## Computed density of states near the Fermi level, product of resistivity and mean free path, linear thermal expansion coefficient at 300 K and Drude plasma energy of crystals with the rock-salt structure

The values of density of states near the Fermi level, product of resistivity and mean free path, linear thermal expansion coefficient at 300 K and Drude plasma energy in the table come from PBE calculations in VASP on 7 crystals with the rock-salt structure.

| crystal | DOS within 0.2 eV of the Fermi level (states/eV per atom) | resistivity × mean free path (×10⁻¹⁶ Ω m²) | linear thermal expansion at 300 K (×10⁻⁶/K) | Drude plasma energy (eV) |
|---|---|---|---|---|
| HfN | 0.3 | 6.58 | 6.8 | 9.15 |
| SnAs | 0.3 | 9.62 | 19.2 | 8.58 |
| TaC | 0.3 | 7.07 | 6.0 | 8.16 |
| NbC | 0.4 | 7.20 | 6.3 | 7.44 |
| ScSe | 0.6 | 9.56 | 16.6 | 5.85 |
| TiC | 0.2 | 23.25 | 6.0 | 3.60 |
| HfC | 0.1 | 27.36 | 5.7 | 3.54 |

SnAs shows the largest linear thermal expansion coefficient at 300 K in the table (19.2 ×10⁻⁶/K), while HfC shows the smallest (5.7 ×10⁻⁶/K). Crystals with a larger linear thermal expansion coefficient at 300 K mostly have a higher density of states near the Fermi level as well. One exception involves SnAs and NbC. The linear thermal expansion coefficient at 300 K of SnAs is larger (19.2 ×10⁻⁶/K against 6.3 ×10⁻⁶/K), but its density of states near the Fermi level is lower (0.3 states/eV per atom against 0.4 states/eV per atom). Averaged over the 4 crystals that contain carbon, the linear thermal expansion coefficient at 300 K comes to 6.0 ×10⁻⁶/K, against 14.2 ×10⁻⁶/K for the rest.